Calculations with r2SCAN+D3(BJ), run in the unnamed code, provide the densities of the 13 crystals of two elements listed below. The mean atomic mass is not a result of the calculations but follows directly from the chemical formula.

| crystal | mean atomic mass (u) | density (g/cm³) |
|---|---|---|
| H11C19 (P2_1/c) | 8 | 1.30 |
| TiS2 (Cm) | 37 | 3.24 |
| BeSe (zinc blende) | 44 | 4.32 |
| ZnS (P6_3mc) | 49 | 4.20 |
| TeO2 (Aea2) | 53 | 6.19 |
| In2O3 (Pbcn) | 56 | 7.53 |
| Al2Se5 (C2/m) | 64 | 4.27 |
| InN (wurtzite) | 64 | 6.92 |
| ZrSe2 (Pca2_1) | 83 | 6.01 |
| NbSe2 (P6_3/mmc) | 84 | 6.23 |
| SiTe2 (P2_1/c) | 94 | 4.65 |
| As2Te3 (R-3m) | 107 | 6.29 |
| HfRh3 (Cu3Au type) | 122 | 13.65 |

The extremes of the density in this set are HfRh3, at 13.65 g/cm³, and H11C19, at 1.30 g/cm³, the former being the highest and the latter the lowest. As a rule, those crystals whose density is higher also have a mean atomic mass that is higher. Not every pair follows the trend. In2O3, whose density is higher than that of SiTe2 (7.53 g/cm³ versus 4.65 g/cm³), has a mean atomic mass of 56 u, which is lower than the 94 u found for SiTe2. Because each atom of SiTe2 occupies 33.692 Å³, compared with 12.243 Å³ in In2O3, SiTe2 is less dense even though its atoms are heavier. Although the density of TeO2 (6.19 g/cm³) is close to that of As2Te3 (6.29 g/cm³), the two differ markedly in mean atomic mass, with 53 u and 107 u.